Electron affinity, ionisation energy and minimum direct gap calculated for films with (010) faces

For 6 films with (010) faces, the electron affinity, ionisation energy and minimum direct gap were calculated with PBE, using VASP. The results are given in the table below.

```
crystal	crystal structure	film	electron affinity (eV)	ionisation energy (eV)	minimum direct gap (eV)
Ga2SiGeO7(010)	Cm	8.1 Å	5.497	7.4	1.999
TiSnO4(010)	–	10 Å, O at the surface	5.609	7.1	1.483
Ge4SnTe4S(010)	Cm	6.3 Å	4.235	4.9	0.664
Sb4Te3Se3(010)	C2/m	4.2 Å	3.624	5.1	1.572
TaNbSe3(010)	P2_1/m	5.2 Å	4.287	4.7	0.392
Lu2Sc3N5(010)	Immm	9.2 Å	3.238	3.4	0.149
```

The electron affinity ranges from 3.238 eV for Lu2Sc3N5(010) to 5.609 eV for TiSnO4(010). The ionisation energy and the electron affinity mostly move in the same direction. A crystal with a higher ionisation energy usually also has a larger electron affinity. Compare Sb4Te3Se3(010) and TaNbSe3(010): the ionisation energy is higher for Sb4Te3Se3(010) (5.1 eV as opposed to 4.7 eV), yet the electron affinity of Sb4Te3Se3(010) is smaller, at 3.624 eV against 4.287 eV.